Listed below are 10 crystals of space group P6/mmm with their volume per atom, elastic constant C11, elastic constant C33 and minimum optical phonon frequency, all calculated with MACE-MPA-0 in MACE.

```
crystal,volume per atom (Å³),C11 (GPa),C33 (GPa),min. optical phonon at Γ (cm⁻¹)
WB2,8.75,544.19,419.26,295
HfCo3C2,9.46,540.63,469.94,81
MgB2,9.46,395.95,326.95,328
MnCoSn2,17.87,182.98,235.72,68
LaMg2Al3,21.56,102.01,128.53,83
SrGa2,26.09,100.45,60.39,86
Cs2Zn3TeN2,30.15,69.28,43.38,-70
Cs2Zn3SeN2,29.88,59.95,31.69,-129
Cs2Zn3SN2,29.72,55.21,33.86,-142
Cs2Mg3SeN2,34.14,52.02,32.00,-175
```

At 544.19 GPa, the elastic constant C11 of WB2 is the highest listed. Cs2Mg3SeN2 sits at the other end with 52.02 GPa. In general, a higher elastic constant C33 goes with a higher elastic constant C11 in this table.

Consider HfCo3C2 and WB2. Although the elastic constant C33 of HfCo3C2 is higher (469.94 GPa against 419.26 GPa), its elastic constant C11 is lower: 540.63 GPa against 544.19 GPa. For Cs2Zn3SN2 55.21 GPa, Cs2Zn3SeN2 59.95 GPa, Cs2Zn3TeN2 69.28 GPa, where one element moves down its group, the elastic constant C11 goes up at every step. Averaged over the 4 crystals that contain caesium, the elastic constant C11 is 59.12 GPa. For the rest, it is 311.04 GPa.

A negative phonon frequency in the table represents an imaginary frequency. This shows that the structure is not stable in its present form. These calculations leave open whether each crystal can be made. Some are known only on paper.